Table of band gaps for crystals with the wurtzite structure

Here are 11 crystals with the wurtzite structure. The columns show band gaps. These are calculated values. The method is PBEsol, and the program is GPAW. The structures came from an earlier relaxation. That relaxation used PBE. The atomic mass values are not results of the calculations. They follow from the composition in the formula.

```
crystal,band gap (eV),mean atomic mass (u)
SiC,2.14,20.0
ZnO,0.62,40.7
ZnS,1.94,48.7
InN,0.00,64.4
ZnSe,1.09,72.2
GaAs,0.17,72.3
GeSn,0.00,95.7
ZnTe,1.04,96.5
TaN,0.00,97.5
HgS,0.00,116.3
PtGe,0.00,133.9
```

Here the band gap goes up and down: ZnO 0.62 eV, ZnS 1.94 eV, ZnSe 1.09 eV, ZnTe 1.04 eV. The only change is one element, going down its group. There is an inverse trend here. Where the mean atomic mass is higher, the band gap is mostly smaller. ZnTe and InN break this trend. ZnTe has the higher mean atomic mass of the two, 96.5 u against 64.4 u. Yet its band gap is larger: 1.04 eV against 0.00 eV. 4 of the crystals contain zinc. Their mean band gap is 1.17 eV. For the others it is 0.33 eV. A similar mean atomic mass does not mean a similar band gap. ZnTe has 96.5 u and TaN has 97.5 u. Yet their band gap values are 1.04 eV and 0.00 eV.